What follows is a table of minimum direct gaps for 7 crystals that contain oxygen, computed with r2SCAN in GPAW. The mean atomic mass is not a result of the calculations. It follows directly from the formula.

\begin{tabular}{lrrr}
\hline
crystal & structure & mean atomic mass (u) & minimum direct gap (eV) \\
\hline
ZrWO5 & Pm & 50.72 & 1.3 \\
WSiSn2O8 & R3m & 48.11 & 2.7 \\
Y2WO6 & Cmce & 50.85 & 0.9 \\
ScTi2AgO6 & I-42m & 34.46 & 2.1 \\
CaO & rock salt & 28.04 & 4.6 \\
BaO2 & I4/mmm & 56.44 & 2.6 \\
Mg3ZnO4 & Cmmm & 25.29 & 4.2 \\
\hline
\end{tabular}

- Of the crystals in the table, CaO has the largest minimum direct gap (4.6 eV) and Y2WO6 the smallest minimum direct gap (0.9 eV).
- The minimum direct gap and the mean atomic mass mostly move in opposite directions here, with a larger minimum direct gap usually meaning a lower mean atomic mass.
- Compare BaO2 with ZrWO5: the minimum direct gap is 2.6 eV for BaO2 and 1.3 eV for ZrWO5, so BaO2 has the larger minimum direct gap. Even so, its mean atomic mass of 56.44 u is higher than the 50.72 u of ZrWO5.
- If you separate out the 3 crystals that contain tungsten, their mean minimum direct gap is 1.6 eV, compared with 3.4 eV for the rest.